Calculated lattice parameter b and lattice parameter c of crystals of space group Pmmm that contain germanium

For 10 crystals of space group Pmmm that contain germanium we calculated the lattice parameter b and lattice parameter c with AM05 in SIESTA. The values are set out in the following table. The mean atomic mass is derived from the formula, not from the calculations.

| crystal | b (Å) | c (Å) | mean atomic mass (u) |
|---|---|---|---|
| TiGeO4 | 6.43 | 6.44 | 30.7 |
| ZrSiGe2O8 | 6.44 | 6.45 | 32.7 |
| Ti2GeSnO8 | 6.56 | 6.57 | 34.6 |
| SiGeSn2O8 | 6.46 | 6.59 | 38.8 |
| ZrHfSiGeO8 | 6.51 | 6.63 | 41.5 |
| HfGe3F10 | 6.36 | 7.19 | 41.9 |
| NbV2WGe8 | 6.59 | 8.27 | 80.0 |
| NbWMo2Ge8 | 6.64 | 8.29 | 87.5 |
| Ta2NbWGe8 | 6.70 | 8.40 | 101.6 |
| Hf2NbWGe8 | 6.74 | 8.70 | 101.2 |

On the whole, crystals with a larger lattice parameter c also have a higher mean atomic mass. Hf2NbWGe8 and Ta2NbWGe8 are an exception: the lattice parameter c of Hf2NbWGe8 is larger (8.70 Å against 8.40 Å), but its mean atomic mass of 101.2 u is lower than that of Ta2NbWGe8 (101.6 u). Averaged over the 4 crystals that contain niobium, the lattice parameter c is 8.41 Å. For the others the mean is 6.65 Å.